Crystals of four elements: densities of states near the Fermi level

The densities of states near the Fermi level listed here for 13 crystals of four elements are calculated values. We obtained them with LDA in Quantum ESPRESSO 7.5. All crystal structures were first relaxed with PBEsol, and the calculations were then done on those structures. The column with the mean atomic mass was not calculated. It is simply worked out from the chemical formula.

| crystal | structure | mean atomic mass (u) | DOS within 0.2 eV of the Fermi level (states/eV per atom) |
|---|---|---|---|
| HfVWC2 | R3m | 87.5 | 0.32 |
| Ta2NbCN2 | P-6m2 | 82.5 | 0.39 |
| ZrHf2CN2 | I4mm | 81.4 | 0.24 |
| Fe3CoNiPt | P4mm | 80.0 | 1.07 |
| Ni2Pd3PtSi3 | Amm2 | 79.6 | 0.22 |
| Ni3IrSi2Ge2 | Pm | 71.2 | 0.28 |
| Co2NiPd3Si3 | Pm | 64.5 | 0.70 |
| ScZrMnCo | P4mm | 62.5 | 0.90 |
| TiTaNbN3 | Amm2 | 60.6 | 0.48 |
| Ti3Co3SiGe2 | P-6 | 54.9 | 0.78 |
| Sr2HfNbO6 | P4/mmm | 54.3 | 0.25 |
| NbMo2CN2 | P-6m2 | 54.1 | 0.29 |
| TiRuMo2N4 | P3m1 | 49.6 | 0.44 |

Sorting by density of states near the Fermi level does not put the crystals in any recognisable order of mean atomic mass. If you separate the 4 crystals that contain cobalt from the others, their mean density of states near the Fermi level is 0.86 states/eV per atom, against 0.32 states/eV per atom for the remainder. Fe3CoNiPt has the highest density of states near the Fermi level in the table, at 1.07 states/eV per atom. The lowest density of states near the Fermi level belongs to Ni2Pd3PtSi3, at 0.22 states/eV per atom.